Listed below are 19 point defects in crystals that contain oxygen with their change in volume per atom and maximum gap near the Fermi level, each worked out in VASP with PBEsol.

```
crystal     crystal structure                      defect  change in volume (%)  max. gap near the Fermi level (eV)
La2O3                    Ia-3  Sc-doped, cell of 40 atoms                -2.393                               3.276
Ga2In2GeO8                 Cm  Al-doped, cell of 26 atoms                -1.422                               1.559
Zn4GeSnO8               F-43m  Al-doped, cell of 28 atoms                -0.211                               0.701
Ru2BiAsO6                  R3   P-doped, cell of 40 atoms                 0.713                               0.667
Sc2ZnSnO6                  R3                     8.33% N                 0.819                               1.997
CaZn2O3                  P3m1  Ga-doped, cell of 24 atoms                 1.088                               1.009
NaLaScNbO6               C2/m  Ba-doped, cell of 40 atoms                 1.132                               3.067
AlGaO3                    R32                    12.5% Zn                 1.245                               3.613
Li8ZrO6                   R-3                     8.33% N                 1.437                               3.429
NaLiNb2O6                  R3                     16.7% F                 1.643                               3.225
TiGeO4                   Cmmm                    12.5% In                 2.182                               1.284
ZrSi3O8                    C2   N-doped, cell of 24 atoms                 2.233                               3.689
GaBO3                    R-3c  Cd-doped, cell of 40 atoms                 3.856                               3.850
BaTiO3                    R3m                      25% In                 4.414                               2.876
BPO4                      I-4  Hg-doped, cell of 48 atoms                 4.914                               4.038
MgZn3O4                  P3m1  La-doped, cell of 32 atoms                 4.955                               0.921
Ba2LaNbO6                C2/m                    8.33% Cl                 5.667                               3.203
GeO2                   rutile                    12.5% Sb                 5.862                               0.763
MgO                      R-3m                     12.5% F                12.577                               1.188
```

The change in volume per atom ranges from -2.393 % for Sc-doped La2O3 up to 12.577 % for MgO with 12.5% F. For these crystals, the maximum gap near the Fermi level and the change in volume per atom appear to vary independently of each other.